**Calculated maximum shift of a host atom, outward shift of the neighbours and defect formation energy of point defects in crystals that contain cadmium**

The table lists the maximum shift of a host atom, outward shift of the neighbours and defect formation energy of 8 point defects in crystals that contain cadmium, as calculated with PET-MAD-S 1.6 in UPET.

```
crystal     crystal structure                                                defect  max. shift of a host atom (Å)  mean outward shift of neighbours (Å)  defect formation energy (eV)
CdAg                CsCl type                          Ag vacancy, cell of 31 atoms                           0.13                                  -0.1                           0.3
HgCdSe2                 P-4m2                   Hg-on-Cd antisite, cell of 32 atoms                           0.02                                   0.0                           1.0
La2CdPd2               P4/mbm                   Cd-on-Pd antisite, cell of 30 atoms                           0.16                                   0.1                           1.3
CdSnSb2                   R3m  Sb vacancy (next to 1 Cd and 3 Sn), cell of 27 atoms                           0.42                                  -0.2                           1.6
Cd2AsP3                    C2                          As vacancy, cell of 23 atoms                           0.65                                  -0.6                           1.7
Be2Cd2TeS3               P3m1            S vacancy (next to 1 Be), cell of 31 atoms                           0.91                                   0.9                           1.9
Zn3Cd2S5                  R3m             S vacancy (site 2 of 5), cell of 29 atoms                           0.74                                   0.0                           3.7
Zn2CdS3                  P3m1             S vacancy (site 6 of 6), cell of 35 atoms                           0.79                                  -0.1                           3.7
```

The 3 crystals that contain sulfur have a mean defect formation energy of 3.1 eV, the others one of 1.2 eV. When the crystals are compared by maximum shift of a host atom, those with the larger values are mostly found to have a higher defect formation energy too. The S vacancy in Be2Cd2TeS3 and the S vacancy in Zn3Cd2S5 go against this. Although the maximum shift of a host atom of the S vacancy in Be2Cd2TeS3 (0.91 Å) is larger than that of the S vacancy in Zn3Cd2S5 (0.74 Å), a lower defect formation energy is obtained for the S vacancy in Be2Cd2TeS3: 1.9 eV against 3.7 eV. All defects are taken as neutral. Their energies are given for atoms exchanged with the pure elements.